The table that follows reports the maximum shift of a host atom and density of states near the Fermi level of 11 point defects in crystals that contain tantalum, each calculated with PBEsol in VASP.

```
crystal      crystal structure                                             defect  max. shift of a host atom (Å)  DOS within 0.4 eV of the Fermi level (states/eV per atom)
TaNb2N3                  P-6m2                Ta-on-Nb antisite, cell of 24 atoms                          0.010                                                      0.104
TiTaWN3                    P-6                Ti-on-Ta antisite, cell of 36 atoms                          0.035                                                      0.127
TaSnS2                P6_3/mmc                   O interstitial, cell of 33 atoms                          0.320                                                      0.302
Ti2TaNbAl12               Pmmm  Ta-on-Al antisite (site 1 of 6), cell of 32 atoms                          0.067                                                      0.328
Ta4CN                    P-3m1                  C-on-N antisite, cell of 24 atoms                          0.008                                                      0.332
TaNbCN                     R3m                   N interstitial, cell of 29 atoms                          0.238                                                      0.334
TaS2                         –          S-on-Ta antisite, sheet, cell of 36 atoms                          0.239                                                      0.493
Sc2Ta2Al3               P6/mmm                Al-on-Sc antisite, cell of 28 atoms                          0.060                                                      0.545
TaNiSi            half-Heusler                Si-on-Ni antisite, cell of 24 atoms                          0.033                                                      0.562
TaRuWMo                  F-43m                       Ta vacancy, cell of 31 atoms                          0.065                                                      0.575
TaWMo2                 Heusler                       Mo vacancy, cell of 31 atoms                          0.093                                                      0.578
```

The maximum shift of a host atom ranges from 0.008 Å for the C-on-N antisite in Ta4CN up to 0.320 Å for the O interstitial in TaSnS2. Sorting the crystals by maximum shift of a host atom brings no visible order to their density of states near the Fermi level.